**Computed work function and density of states near the Fermi level of films with (110) faces**

The table below lists the work function and density of states near the Fermi level of 19 films with (110) faces, all calculated with PBEsol in VASP.

| crystal | crystal structure | film | work function (eV) | DOS within 0.2 eV of the Fermi level (states/eV per atom) |
|---|---|---|---|---|
| TiFe(110) | CsCl type | 8.2 Å | 4.608 | 0.9 |
| AgW4(110) | I4/mmm | 9.1 Å | 4.984 | 0.8 |
| Ti2CuAu(110) | P4mm | 6.8 Å | 4.438 | 1.1 |
| ScTaAlGa(110) | Pmm2 | 9.4 Å | 4.372 | 0.8 |
| TaW(110) | – | 9 Å, Ta at the surface | 4.816 | 0.6 |
| AlCu(110) | P4/mmm | 10.0 Å | 4.560 | 0.3 |
| Al3Ni2Au3(110) | P4mm | 6.9 Å | 4.753 | 0.5 |
| AlPt(110) | – | 13 Å, Al at the surface | 4.840 | 0.4 |
| Co(110) | fcc | 7.3 Å | 4.487 | 1.1 |
| Mn2Fe2Co(110) | C2/m | 11.1 Å | 4.425 | 1.4 |
| TaNbRu2(110) | P4/mmm | 8.6 Å | 4.741 | 0.9 |
| Cu(110) | – | 9 Å, Cu at the surface | 4.461 | 0.3 |
| TiCo(110) | CsCl type | 6.2 Å | 4.231 | 0.8 |
| Co5W4Si6(110) | – | 9 Å, W at the surface | 5.102 | 0.9 |
| WO2(110) | P4_2/mnm | 3.5 Å | 5.673 | 0.6 |
| Li3Cd(110) | Fm-3m | 13.9 Å | 3.289 | 0.5 |
| Ni3Sn4(110) | C2/m | 11.4 Å | 4.481 | 0.6 |
| Co3Pd2(110) | I4/mmm | 5.5 Å | 4.878 | 1.2 |
| HoSb(110) | rock salt | 4.3 Å | 4.489 | 2.0 |

Of all the crystals listed, WO2(110) has the largest work function (5.673 eV) and Li3Cd(110) the smallest (3.289 eV). If we set the density of states near the Fermi level against the work function, no clear pattern emerges for these crystals. Grouping by whether they contain tungsten, we find a mean work function of 5.144 eV for the 4 that do and 4.470 eV for those that do not.